Work function and density of states near the Fermi level in films that contain silicon, calculated values

The work function and density of states near the Fermi level shown for these 10 films that contain silicon come from PBE calculations run in Quantum ESPRESSO.

```
crystal,crystal structure,film,work function (eV),DOS within 0.2 eV of the Fermi level (states/eV per atom)
CoRh3Si4(010),–,"9 Å, Co at the surface",4.7,0.44
Co2PdIrSi4(001),–,"9 Å, Pd at the surface",4.6,0.46
W3Si4Ge2(100),C2/m,16.0 Å,4.5,0.51
VReSi4(100),C2/m,3.9 Å,4.5,1.40
NbSi2(0001),P6_222,4.4 Å,4.4,0.62
W3Si5Ge(010),Fmm2,20.7 Å,4.3,0.39
NbPdSi(001),Pnma,3.7 Å,4.2,0.74
NiSi(001),Pmmn,9.4 Å,4.1,0.30
TiTaSi4(110),F222,4.2 Å,4.1,0.71
TiSi(010),Cmmm,12.7 Å,3.6,0.68
```

In this table, the density of states near the Fermi level and the work function show no clear relation.